# Calculated band gap, formation energy and mean nearest-neighbour distance for crystals of space group Cmc2_1

Below, the band gap, formation energy and mean nearest-neighbour distance of 14 crystals of space group Cmc2_1 are shown. These values were obtained from HSE06 calculations in the unnamed plane-wave code.

<table>
<tr><th>crystal</th><th>band gap (eV)</th><th>formation energy (eV/atom)</th><th>mean nearest-neighbour distance (Å)</th></tr>
<tr><td>YTaO4</td><td>5.20</td><td>-3.3291</td><td>1.99</td></tr>
<tr><td>ScTaO4</td><td>5.14</td><td>-3.2085</td><td>1.95</td></tr>
<tr><td>MgZrTiO5</td><td>5.07</td><td>-3.2478</td><td>1.94</td></tr>
<tr><td>LaTaO4</td><td>5.05</td><td>-3.3567</td><td>2.02</td></tr>
<tr><td>NbBiO4</td><td>3.74</td><td>-2.1177</td><td>2.00</td></tr>
<tr><td>TaZn2N3</td><td>3.61</td><td>-0.5779</td><td>1.96</td></tr>
<tr><td>Ti2N2O</td><td>3.27</td><td>-1.9694</td><td>1.84</td></tr>
<tr><td>Cu2SiS3</td><td>2.50</td><td>-0.5839</td><td>2.17</td></tr>
<tr><td>Ga3AsN2</td><td>2.33</td><td>-0.3405</td><td>2.05</td></tr>
<tr><td>Ba2MgAs2</td><td>1.48</td><td>-1.2130</td><td>2.93</td></tr>
<tr><td>Sr2MgSb2</td><td>1.42</td><td>-1.0701</td><td>3.05</td></tr>
<tr><td>Sr2ZnAsP</td><td>1.23</td><td>-1.0744</td><td>2.73</td></tr>
<tr><td>Ag2SnSeS2</td><td>1.14</td><td>-0.3266</td><td>2.47</td></tr>
<tr><td>MoP2</td><td>0.00</td><td>-0.6172</td><td>2.26</td></tr>
</table>

When the crystals are compared, a larger mean nearest-neighbour distance is usually matched by a smaller band gap. One exception is YTaO4 compared with Ti2N2O: YTaO4 has the larger mean nearest-neighbour distance of the two (1.99 Å against 1.84 Å), yet its band gap is larger (5.20 eV against 3.27 eV). A close pair in mean nearest-neighbour distance is formed by LaTaO4 and Ga3AsN2, with 2.02 Å and 2.05 Å. In band gap they are clearly apart: 5.05 eV and 2.33 eV.

These results do not establish that all of the crystals can be made. Some exist only on paper.